**Band gaps across crystals of two elements**

We calculate the band gaps of 6 crystals of two elements with LDA, running GPAW 26.7.0, and collect the results in this table. The crystal structures come from an earlier relaxation with PBEsol. Unlike the other columns, the mean atomic mass follows from the formula rather than from the calculations.

```json
[
  {"crystal": "PtIr9", "structure": "P-6m2", "band gap (eV)": 0.0, "mean atomic mass (u)": 192.5},
  {"crystal": "PbCl2", "structure": "Pnma", "band gap (eV)": 3.6, "mean atomic mass (u)": 92.7},
  {"crystal": "ZrSe2", "structure": "Pca2_1", "band gap (eV)": 0.5, "mean atomic mass (u)": 83.1},
  {"crystal": "CoNi", "structure": "WC type", "band gap (eV)": 0.0, "mean atomic mass (u)": 58.8},
  {"crystal": "GeC", "structure": "zinc blende", "band gap (eV)": 1.6, "mean atomic mass (u)": 42.3},
  {"crystal": "NiS2", "structure": "Pa-3", "band gap (eV)": 0.0, "mean atomic mass (u)": 40.9}
]
```

Knowing the band gap of a crystal here tells little about its mean atomic mass. The band gaps here come from LDA, which usually gives smaller values than measurements do.